**Data set on crystals that contain tellurium: minimum direct gaps**

This section reports the minimum direct gaps of 11 crystals that contain tellurium. The values were calculated with Elk 10.4.9, using WC. All structures were relaxed beforehand with PBEsol, and these geometries were kept for the present calculations. The mean atomic mass listed for each crystal is fixed by its formula rather than computed.

| crystal | minimum direct gap (eV) | mean atomic mass (u) |
|---|---|---|
| HgTe (P3_221) | 0.55 | 164.1 |
| KLaTe2 (R-3m) | 2.04 | 108.3 |
| ZnCdTe2 (P-4m2) | 0.79 | 108.2 |
| ZnCdTe2 (R3m) | 0.67 | 108.2 |
| SrTe (rock salt) | 2.32 | 107.6 |
| ZnTe (P6_422) | 0.42 | 96.5 |
| Zn2TeSe (P-4m2) | 0.87 | 84.3 |
| CaTe (rock salt) | 2.50 | 83.8 |
| Ge3TeSeS (P3m1) | 0.35 | 76.1 |
| MgTe (NiAs type) | 1.97 | 76.0 |
| MgTe (rock salt) | 2.27 | 76.0 |

The smallest minimum direct gap was calculated for Ge3TeSeS, 0.35 eV, whereas CaTe reaches the largest minimum direct gap in the set, 2.50 eV. For the crystals listed here, the mean atomic mass and the minimum direct gap appear to be unrelated. No steady trend of the minimum direct gap is observed on going down the group in MgTe (rock salt) 2.27 eV, CaTe 2.50 eV, SrTe 2.32 eV.